Given: the mean nearest-neighbour distance and surface energy of 15 films that contain nickel, as calculated with MACE-MPA-0 in MACE 0.3.16.

```
crystal         crystal structure    film  mean nearest-neighbour distance (Å)  surface energy (J/m²)
ZnNiS4(010)                P2_1/c  11.4 Å                                 2.19                   0.23
CoNiAs2(11-20)              P-3m1   5.4 Å                                 2.31                   1.10
NiGe(001)                    Pnma   8.8 Å                                 2.37                   1.24
Al2Ni(11-20)                P-3m1   8.3 Å                                 2.41                   1.28
Ni3Sn2(100)                  Pnma   7.1 Å                                 2.54                   1.29
TiNiSiGe(100)              Pmn2_1   7.6 Å                                 2.44                   1.31
Co2NiSi6(100)                Immm   5.7 Å                                 2.30                   1.48
NiPdSi2(010)               P2_1/m   6.7 Å                                 2.31                   1.56
CoNiSiGe(010)              P2_1/m   8.1 Å                                 2.28                   1.70
NiPd(110)                  P4/mmm   9.4 Å                                 2.57                   1.80
TiNiO3(0001)                  R-3  18.4 Å                                 1.89                   1.86
Fe3CoNiPd(010)               Amm2   7.4 Å                                 2.49                   2.05
NiMo2(101)                 I4/mcm   3.7 Å                                 2.45                   2.42
CoNi4(100)                   C2/m   7.1 Å                                 2.41                   2.73
NiB(001)                     Cmcm  10.4 Å                                 1.94                   2.83
```

NiPd(110) has the largest mean nearest-neighbour distance in the table, 2.57 Å. TiNiO3(0001) has the smallest mean nearest-neighbour distance, 1.89 Å. No clear link between surface energy and mean nearest-neighbour distance appears in these data.